Here you will find 8 crystals that contain cadmium with their volume per atom, maximum zone-centre phonon frequency without LO shift and density, each value calculated using MACE-MPA-0 as implemented in MACE.

\begin{tabular}{lrrrr}
\hline
crystal & structure & volume per atom (Å³) & max. phonon at Γ, no LO shift (cm⁻¹) & density (g/cm³) \\
\hline
Cd2SeS & R-3m & 22.25 & 202 & 6.266 \\
Cd2PbSeS2 & P3m1 & 30.13 & 229 & 5.282 \\
Mg3CdTe3Se & Pmm2 & 33.11 & 253 & 4.056 \\
CdZnS2 & P-4m2 & 23.04 & 288 & 4.359 \\
MgCd3Se2S2 & P3m1 & 27.50 & 289 & 4.404 \\
BeCd5Se3S3 & P3m1 & 25.96 & 530 & 4.820 \\
Zn3CdO4 & P3m1 & 13.46 & 543 & 5.745 \\
MgCdGe2O6 & R3 & 10.90 & 661 & 5.756 \\
\hline
\end{tabular}

Crystals with a higher density tend to have a smaller volume per atom, though the trend has exceptions. Cd2PbSeS2 runs against this trend. Its density is higher than that of CdZnS2 (5.282 g/cm³ against 4.359 g/cm³), yet its volume per atom is larger (30.13 Å³ against 23.04 Å³). Although the atoms of Cd2PbSeS2 take up more room than those of CdZnS2, they are heavier on average (95.9 u against 60.5 u). As density is mean atomic mass divided by volume per atom, this makes Cd2PbSeS2 the denser one.